**Volume per atom, formation energy and density of crystals that contain copper**

The values of volume per atom, formation energy and density below were calculated, not measured. They cover 11 crystals that contain copper and were obtained with PET-MAD-S 1.6 in UPET. The mean atomic mass is not a result of the calculations. It follows from the formula.

```
crystal,volume per atom (Å³),formation energy (eV/atom),mean atomic mass (u),density (g/cm³)
CuPdSnBi (P3m1),20.68,-0.165,124,10.0
In4CuAu (I422),20.92,-0.087,120,9.5
Cu3Bi (Fm-3m),15.90,0.319,100,10.4
Cu3Au (Pmm2),13.20,0.022,97,12.2
InCu2Sb (P-6m2),18.71,-0.026,91,8.1
CuBiS2 (Pnma),22.05,-0.386,84,6.3
InCuSe2 (P-4m2),24.57,-0.555,84,5.7
Ga5CuSe8 (P-42m),23.98,-0.671,75,5.2
InCu2N (Cmcm),16.66,0.378,64,6.4
Ga2CuPS2 (I-4m2),19.22,-0.650,50,4.3
MgCuAsCl (I-4m2),19.38,-0.572,50,4.2
```

- As a tendency, a higher formation energy goes with a smaller volume per atom.
- One exception involves In4CuAu and Ga2CuPS2. Of the two, In4CuAu has the higher formation energy, -0.087 eV/atom to -0.650 eV/atom. Its volume per atom, at 20.92 Å³, is larger than the 19.22 Å³ of Ga2CuPS2.
- A further exception is CuBiS2 compared with MgCuAsCl. The formation energy of CuBiS2 is higher: -0.386 eV/atom versus -0.572 eV/atom. Its volume per atom is still larger: 22.05 Å³ versus 19.38 Å³.
- The volume per atom ranges from 13.20 Å³ for Cu3Au to 24.57 Å³ for InCuSe2.